This table holds lattice parameter a, Fermi velocity and density of states near the Fermi level of 8 crystals with the Heusler structure. None of it is measured. I calculated everything with HSE06 in the unnamed plane-wave code.

```
crystal	a (Å)	mean Fermi velocity (×10⁵ m/s)	DOS within 0.2 eV of the Fermi level (states/eV per atom)
HfAlNi2	6.05	4.72	0.54
MgScAu2	6.67	8.93	0.42
TaAlNi2	5.93	5.20	0.36
ZrAlNi2	6.08	4.18	0.61
Al2RhIr	5.96	5.90	0.21
MgScAg2	6.75	6.48	0.55
Al2CoIr	5.83	4.19	0.23
MgScCu2	6.41	6.03	0.56
```

Of all entries, MgScAg2 has the largest lattice parameter a (6.75 Å) and Al2CoIr the smallest (5.83 Å). Crystals with a higher Fermi velocity mostly have a larger lattice parameter a too.

Compare TaAlNi2 and ZrAlNi2. The Fermi velocity of TaAlNi2 is higher (5.20 ×10⁵ m/s against 4.18 ×10⁵ m/s), but its lattice parameter a, 5.93 Å, is smaller than that of ZrAlNi2, 6.08 Å. Averaged over the 3 crystals that contain magnesium, the lattice parameter a is 6.61 Å. For the others it is 5.97 Å.